Crystals that contain nitrogen: longitudinal speed of sound and Young's modulus

The table below lists the longitudinal speed of sound and Young's modulus of 8 crystals that contain nitrogen. All values were calculated with PBEsol in the unnamed code.

| crystal | structure | longitudinal speed of sound (km/s) | Young's modulus (GPa) |
|---|---|---|---|
| ZnH4SeN2 | P2_1 | 3.53 | 34 |
| Ga2InAsN2 | P3m1 | 5.27 | 120 |
| LaN | rock salt | 5.60 | 175 |
| ZrHfN2 | R3m | 6.05 | 219 |
| ZrHfN | Pmn2_1 | 5.59 | 245 |
| Y3Sc2GaN6 | C2/m | 7.61 | 270 |
| ZrTi2NbN4 | P4/mmm | 8.83 | 439 |
| MoN | P6_3/mmc | 8.63 | 586 |

Crystals with a higher longitudinal speed of sound mostly have a higher Young's modulus as well. Here is one case that does not fit: the longitudinal speed of sound is 5.60 km/s for LaN and 5.59 km/s for ZrHfN, while the Young's modulus is 175 GPa for LaN and 245 GPa for ZrHfN, so LaN has the lower Young's modulus of the two. The highest longitudinal speed of sound belongs to ZrTi2NbN4 (8.83 km/s), and the lowest to ZnH4SeN2 (3.53 km/s).